Crystals of space group Cmmm that contain nitrogen: calculated lattice parameter c and density of states near the Fermi level

Using SIESTA 5.4.2 at the PBE level, the lattice parameter c and density of states near the Fermi level were computed for 14 crystals of space group Cmmm that contain nitrogen, and the table below reports them. The mean atomic mass listed here is derived from the formula, not computed by the workflow.

```
crystal,mean atomic mass (u),c (Å),DOS within 0.2 eV of the Fermi level (states/eV per atom)
Ti2Nb2CN3,41.95,3.091,0.40
HfTi3N4,47.26,3.080,0.44
TaNb3N4,64.46,3.135,0.47
Ti3NbN4,36.57,3.041,0.44
Zr3TiN4,47.20,3.210,0.40
Zr2NbRuN4,54.06,3.214,0.77
TiWN,81.90,2.958,0.63
Zr3HfN4,63.52,3.248,0.34
Zr2TiNbN4,47.41,3.162,0.43
TiMoN,52.61,2.989,0.78
ZrTi3N4,36.36,3.084,0.44
TiCrN,37.96,2.918,0.91
HfTiN,80.12,3.159,0.47
Zr2HfNbN4,63.73,3.215,0.37
```

As a broad tendency, the crystals with a higher density of states near the Fermi level are the ones with a smaller lattice parameter c, though not in every case. The comparison between Zr2NbRuN4 and Ti2Nb2CN3 departs from this pattern, since Zr2NbRuN4 has the higher density of states near the Fermi level, 0.77 states/eV per atom against 0.40 states/eV per atom, while its lattice parameter c is larger, 3.214 Å against 3.091 Å. Averaged over the 6 crystals that contain zirconium, the lattice parameter c is 3.189 Å. For the rest of the table the mean is 3.046 Å. Looking at the lattice parameter c column, Zr3HfN4 stands at the top with 3.248 Å, whereas TiCrN, at 2.918 Å, has the smallest lattice parameter c of the table.

These calculations leave open whether all the crystals can be made, since some of them have so far existed only on paper.